Point defects in crystals that contain nickel: calculated substitution energy and distance to the site's neighbours

The table below lists the substitution energy and distance to the site's neighbours of 16 point defects in crystals that contain nickel, all of which were calculated with PET-MAD-S 1.6 in UPET 0.3.1.

| crystal | crystal structure | defect | substitution energy (eV) | mean distance to neighbours (Å) |
|---|---|---|---|---|
| NiS | NiAs type | Cl-doped, cell of 36 atoms | 0.22 | 2.5449 |
| Ni3Pd3Si2Ge | P-6 | As-doped, cell of 27 atoms | 0.84 | 2.5240 |
| HfNi2Si2 | I4/mmm | Sn-doped, cell of 25 atoms | 2.16 | 2.4506 |
| NbNiSi | half-Heusler | Zr-doped, cell of 24 atoms | -1.47 | 2.4893 |
| NiPdSi | Amm2 | Ge-doped, cell of 27 atoms | 0.81 | 2.4611 |
| NiSi | P2_13 | Al-doped, cell of 32 atoms | -1.00 | 2.4775 |
| Ni3Pb2S2 | R-3m | Cd-doped, cell of 28 atoms | -0.03 | 2.8448 |
| Ni3IrSi4 | Pm | As-doped, cell of 32 atoms | 0.61 | 2.4993 |
| YNi2Si2 | I4/mmm | Sb-doped, cell of 25 atoms | 0.81 | 2.5174 |
| NiSi2 | fluorite | In-doped, cell of 24 atoms | 0.99 | 2.4560 |
| Ni3Cu3Sb2 | P-4m2 | Bi-doped, cell of 32 atoms | 0.97 | 2.7348 |
| Al3NiCuPt | R3m | Sn-doped, cell of 24 atoms | 0.35 | 2.7690 |
| NiBi | NiAs type | Pb-doped, cell of 32 atoms | 0.06 | 2.7247 |
| CaNi2 | cubic Laves | Hf-doped, cell of 24 atoms | -0.94 | 2.9106 |
| Al4Ni3Pt | Cmmm | Pb-doped, cell of 32 atoms | 4.88 | 2.8477 |
| In3Ni2 | P-3m1 | Sn-doped, cell of 30 atoms | 0.17 | 2.6066 |

No consistent trend links the substitution energy to the distance to the site's neighbours across these crystals. Among these crystals, Hf-doped CaNi2 has the largest distance to the site's neighbours, at 2.9106 Å, while Sn-doped HfNi2Si2 has the smallest, at 2.4506 Å.

Cd-doped Ni3Pb2S2 and Pb-doped Al4Ni3Pt have almost the same distance to the site's neighbours (2.8448 Å and 2.8477 Å), yet their substitution energy differs clearly, at -0.03 eV and 4.88 eV. The 8 crystals that contain silicon have a mean distance to the site's neighbours of 2.4844 Å, against 2.7479 Å for the remaining ones. Defect energies are reported for neutral defects, with atoms exchanged against the pure elements.